## The minimum direct gaps of crystals that contain chlorine

This table gives calculated values of the minimum direct gaps for 8 crystals that contain chlorine, obtained with LDA in CP2K. Keep in mind where the structures come from. They were relaxed earlier with PBE+D3(BJ). Do not count the mean atomic mass among the results. You can work it out from the formula.

```
crystal      structure  mean atomic mass (u)  minimum direct gap (eV)
CuTe2Cl         P2_1/c                    89                    0.625
MgZnCl4           C2/m                    39                    4.260
YInTe2Cl2           Pc                    88                    1.514
YCl3              C2/m                    49                    4.355
AsPN2Cl4            Cm                    34                    2.773
Zr2Cd2P3Cl3       C2/m                    61                    0.679
SbPN2Cl4            Cm                    40                    2.340
BiPN2Cl4            Cm                    51                    0.895
```

Now compare mean atomic mass and minimum direct gap. Crystals with a higher mean atomic mass mostly have a smaller minimum direct gap. This is a tendency, not a strict rule. Here is a case that breaks the rule. YCl3 has a mean atomic mass of 49 u, AsPN2Cl4 one of 34 u. So the mean atomic mass is higher for YCl3. Its minimum direct gap is 4.355 eV, though, and that is larger than 2.773 eV for AsPN2Cl4.

Here is a simple series: AsPN2Cl4 2.773 eV, SbPN2Cl4 2.340 eV, BiPN2Cl4 0.895 eV. Going down the group, the minimum direct gap decreases every time. In this set, YCl3 has the largest minimum direct gap: 4.355 eV. CuTe2Cl lies at the other end, with 0.625 eV.